The following 11 crystals of two elements were calculated with LDA, using CP2K. For each crystal the table shows the maximum zone-centre phonon frequency without LO shift, formation energy and minimum optical phonon frequency.

| crystal | structure | max. phonon at Γ, no LO shift (cm⁻¹) | formation energy (eV/atom) | min. optical phonon at Γ (cm⁻¹) |
|---|---|---|---|---|
| MoS2 | R3m | 471.15 | −1.1095 | 295 |
| TiSi | Pnma | 467.78 | −0.8438 | 173 |
| In3Te4 | Fd-3m | 152.30 | −0.2346 | 17 |
| MoTe2 | P6_3/mmc | 292.40 | −0.2132 | 26 |
| Al3S2 | R32 | 347.20 | −0.2021 | 99 |
| CoGe2 | fluorite | 222.70 | −0.1435 | 181 |
| Si3Ge | P2/m | 505.92 | 0.0099 | 83 |
| SbAs3 | Pm | 219.34 | 0.0300 | 65 |
| Si5Sn | I-4m2 | 486.51 | 0.0881 | 88 |
| Si7Ge | R3 | 454.94 | 0.1425 | 128 |
| Ca2C | antifluorite | 241.20 | 0.4096 | 216 |

For this set of crystals, the maximum zone-centre phonon frequency without LO shift does not follow the formation energy in any obvious way. Looking at the formation energy column, the largest value is 0.4096 eV/atom for Ca2C and the smallest is −1.1095 eV/atom for MoS2.